## Calculated band gaps for crystals that contain tin

We calculated the band gaps of 7 crystals that contain tin with LDA, using GPAW, and collected the results in the table below. The crystal structures had been relaxed with PBE before these calculations. Unlike the other columns, the mean atomic mass was derived from the formula rather than calculated.

| crystal | structure | mean atomic mass (u) | band gap (eV) |
|---|---|---|---|
| Sn3Te2Se | P-3m1 | 115.1 | 0.00 |
| GeSn3O8 | Cmmm | 46.4 | 0.47 |
| Mn3Sn | P6_3/mmc | 70.9 | 0.00 |
| HfSn3O8 | Cmmm | 55.2 | 1.51 |
| HfSnO4 | Cmmm | 60.2 | 2.01 |
| Si2Ge3SnN8 | Pm | 36.1 | 1.93 |
| Si3Ge4Sn | P3m1 | 61.7 | 0.00 |

Averaged over the 3 crystals that contain oxygen, the band gap was 1.33 eV. The remaining crystals averaged 0.48 eV. Crystals with a larger band gap mostly showed a lower mean atomic mass. One deviation concerned HfSnO4 and GeSn3O8. Although HfSnO4 had the larger band gap, with 2.01 eV against 0.47 eV, its mean atomic mass (60.2 u) was higher than that of GeSn3O8 (46.4 u).